Calculated band gaps for 9 crystals of three elements follow. Method: HSE06@PBE, program: GPAW 26.7.0. These calculations start from structures relaxed with PBE. Mean atomic mass is not a calculated result. It follows from the formula.

```
crystal           mean atomic mass (u)  band gap (eV)
LiPF6 (R-3)                       19.0          10.09
HfSO5 (Pnma)                      41.5           6.11
AlI3O9 (P6_3)                     42.4           4.73
Cd2B2O5 (P-1)                     36.3           4.11
AlBiO3 (C2/m)                     56.8           2.41
Zr3GeO8 (P-4m2)                   39.5           2.23
Al3BAs4 (P-4m2)                   48.9           1.60
NaAu3Se2 (P-3m1)                 128.6           1.33
HfSeS (R3m)                       96.5           1.15
```

Of all entries, LiPF6 shows the largest band gap (10.09 eV) and HfSeS the smallest (1.15 eV). Band gap and mean atomic mass tend to move in opposite directions: where band gap is larger, mean atomic mass is usually lower. The tendency does not hold for HfSO5 and Cd2B2O5. Despite a larger band gap (6.11 eV against 4.11 eV), HfSO5 has a higher mean atomic mass, 41.5 u against 36.3 u.